# Calculated width of the top valence band and density of crystals of two elements

For 6 crystals of two elements, we calculated the width of the top valence band and density using LDA as implemented in the unnamed code, and the results are collected here.

```
crystal	top valence band width (eV)	density (g/cm³)
GaN (zinc blende)	3.86	6.29
BeSe (zinc blende)	3.50	4.45
TiO2 (rutile)	1.70	4.40
GaP (zinc blende)	3.63	4.27
SiC (P6_3mc)	2.48	3.28
SiC (zinc blende)	4.79	3.28
```

We find no clear connection between the width of the top valence band and the density in this set.